## Crystals that contain carbon: bulk moduli

Using the unnamed code at the r2SCAN level, we calculated the bulk moduli of 18 crystals that contain carbon. The values are listed below. The mean atomic mass is determined by the formula and does not depend on the calculations.

| crystal | mean atomic mass (u) | bulk modulus (GPa) |
|---|---|---|
| Hf2SnC (P6_3/mmc) | 121.93 | 147 |
| WC (Fm-3m) | 97.93 | 383 |
| TaC (rock salt) | 96.48 | 339 |
| Mo2C (P-3m1) | 67.97 | 283 |
| Sc3SnC (Pm-3m) | 53.12 | 108 |
| V2GeC (P6_3/mmc) | 46.63 | 197 |
| Cr2GaC (P6_3/mmc) | 46.43 | 204 |
| Ti2GeC (P6_3/mmc) | 45.09 | 166 |
| Ti2GaC (P6_3/mmc) | 44.37 | 151 |
| Co2C (Pnnm) | 43.29 | 279 |
| YC2 (I4/mmm) | 37.64 | 114 |
| AlCr2C (P6_3/mmc) | 35.75 | 204 |
| Sc2AlC (P6_3/mmc) | 32.23 | 91 |
| KCSN (Pbcm) | 24.29 | 18 |
| Al4C3 (R-3m) | 20.57 | 171 |
| MgCO3 (R-3c) | 16.86 | 113 |
| BC5 (I-4m2) | 11.81 | 392 |
| Be2C (antifluorite) | 10.01 | 210 |

At the top of the range for bulk modulus is BC5, with 392 GPa. At the bottom is KCSN, with 18 GPa. For this set of crystals, the mean atomic mass neither rises nor falls consistently with the bulk modulus.